Band gap, volume per atom and density of crystals of space group C2 that contain germanium: calculated values

This table holds calculated band gap, volume per atom and density for 10 crystals of space group C2 that contain germanium. The calculations used HSE06 and were run in the unnamed plane-wave code. The mean atomic mass is fixed by the formula of each crystal, so it is not an output of the calculations.

```json
[
  {"crystal": "TiNbSi3Ge", "band gap (eV)": 0.0, "mean atomic mass (u)": 49.61, "volume per atom (Å³)": 14.57, "density (g/cm³)": 5.654},
  {"crystal": "HfTiSi3Ge", "band gap (eV)": 0.0, "mean atomic mass (u)": 63.87, "volume per atom (Å³)": 15.41, "density (g/cm³)": 6.881},
  {"crystal": "ZrTiSi3Ge", "band gap (eV)": 0.0, "mean atomic mass (u)": 49.33, "volume per atom (Å³)": 15.61, "density (g/cm³)": 5.247},
  {"crystal": "Hf6Ta2Si2GeC", "band gap (eV)": 0.0, "mean atomic mass (u)": 131.14, "volume per atom (Å³)": 17.12, "density (g/cm³)": 12.716},
  {"crystal": "TiTaSi3Ge", "band gap (eV)": 0.0, "mean atomic mass (u)": 64.28, "volume per atom (Å³)": 14.55, "density (g/cm³)": 7.336},
  {"crystal": "Cd2Ge2As3P", "band gap (eV)": 0.7, "mean atomic mass (u)": 78.23, "volume per atom (Å³)": 24.58, "density (g/cm³)": 5.284},
  {"crystal": "Zn3SiGe2P6", "band gap (eV)": 1.1, "mean atomic mass (u)": 46.28, "volume per atom (Å³)": 19.72, "density (g/cm³)": 3.897},
  {"crystal": "Al2Ga2GeSb2Te", "band gap (eV)": 1.3, "mean atomic mass (u)": 79.64, "volume per atom (Å³)": 28.02, "density (g/cm³)": 4.720},
  {"crystal": "Zn3Si2GeP6", "band gap (eV)": 1.4, "mean atomic mass (u)": 42.57, "volume per atom (Å³)": 19.37, "density (g/cm³)": 3.648},
  {"crystal": "Cd2Ge2AsP3", "band gap (eV)": 1.4, "mean atomic mass (u)": 67.24, "volume per atom (Å³)": 23.16, "density (g/cm³)": 4.820}
]
```

- The density and the band gap tend to move in opposite directions in this set.
- An exception to this is Cd2Ge2AsP3. Its density (4.820 g/cm³) is higher than that of Zn3SiGe2P6 (3.897 g/cm³), yet its band gap (1.4 eV) is larger than the 1.1 eV of Zn3SiGe2P6.
- The 4 crystals that contain phosphorus have a mean density of 4.412 g/cm³, the others a mean of 7.092 g/cm³.
- The density hardly differs between ZrTiSi3Ge (5.247 g/cm³) and Cd2Ge2As3P (5.284 g/cm³), while the band gap does: 0.0 eV against 0.7 eV.
- In this set, Hf6Ta2Si2GeC has the highest density and Zn3Si2GeP6 the lowest density, with values of 12.716 g/cm³ and 3.648 g/cm³.